### Calculated density of states near the Fermi level and net spin moment per atom of films with (001) faces

For 14 films with (001) faces, the table gives density of states near the Fermi level and net spin moment per atom as calculated with LDA in FLEUR. All structures had first been relaxed, using PBE.

```
crystal        crystal structure                     film  DOS within 0.2 eV of the Fermi level (states/eV per atom)  net moment per atom (μB)
Fe(001)                      fcc                    8.7 Å                                                        1.0                     2.476
Fe2CoNi(001)                Cmcm                    6.2 Å                                                        1.0                     1.988
Fe2Ag3(001)                    –  10 Å, Fe at the surface                                                        1.3                     1.234
Co2Pd3(001)                    –  10 Å, Co at the surface                                                        1.5                     0.981
MnGaGe(001)               P4/nmm                   17.6 Å                                                        0.6                     0.685
Ni(001)                      fcc                   10.5 Å                                                        1.8                     0.646
Ti2Fe(001)                     –  12 Å, Fe at the surface                                                        1.9                     0.630
Ni2Pt3(001)                    –  10 Å, Ni at the surface                                                        1.9                     0.489
Cr3SbP2(001)                   –   9 Å, Sb at the surface                                                        1.0                     0.384
Cr5Co2(001)                    –  10 Å, Co at the surface                                                        1.1                     0.342
Ni2Ag3(001)                    –  10 Å, Ni at the surface                                                        1.7                     0.211
Cr5Ni2(001)                    –  10 Å, Ni at the surface                                                        1.3                     0.000
Ti3Al2Cu(001)               P2/m                   20.4 Å                                                        1.2                     0.000
InNi2(001)                     –   7 Å, Ni at the surface                                                        1.2                     0.000
```

For the 4 crystals that contain iron, the mean net spin moment per atom is 1.582 μB. For the rest it is 0.374 μB. In this table, density of states near the Fermi level and net spin moment per atom show no clear relation.